### Crystals that contain sodium: refractive index, volume per atom and birefringence

The following table contains refractive index, volume per atom and birefringence for 10 crystals that contain sodium. The values were calculated with VASP at the PBE level.

| crystal | structure | long-wavelength refractive index | volume per atom (Å³) | birefringence, extraordinary less ordinary index |
|---|---|---|---|---|
| NaHF2 | R-3m | 1.305 | 12.4 | 0.076 |
| K4NaCl5 | I4/m | 1.524 | 30.6 | 0.000 |
| KNaTaNbO6 | F-43m | 2.411 | 12.8 | 0.000 |
| Cs2NaInCl6 | Fm-3m | 1.679 | 31.0 | 0.000 |
| NaLi3Br4 | Pm-3m | 1.794 | 22.8 | 0.000 |
| Na3LiBr3Cl | R3m | 1.532 | 31.9 | -0.001 |
| Na2BrCl | R-3m | 1.634 | 25.1 | -0.006 |
| NaTi2BiO6 | P4mm | 2.280 | 13.3 | -0.091 |
| Na2MgC2O6 | R-3 | 1.573 | 10.9 | -0.166 |
| NaNO3 | R32 | 1.483 | 13.5 | -0.218 |

The largest volume per atom in the table is found for Na3LiBr3Cl (31.9 Å³), the smallest for Na2MgC2O6 (10.9 Å³). For these crystals, the volume per atom cannot be judged from the birefringence, as no clear trend is seen. A mean volume per atom of 29.6 Å³ is found for the 4 crystals that contain chlorine, compared with 14.3 Å³ for the remainder.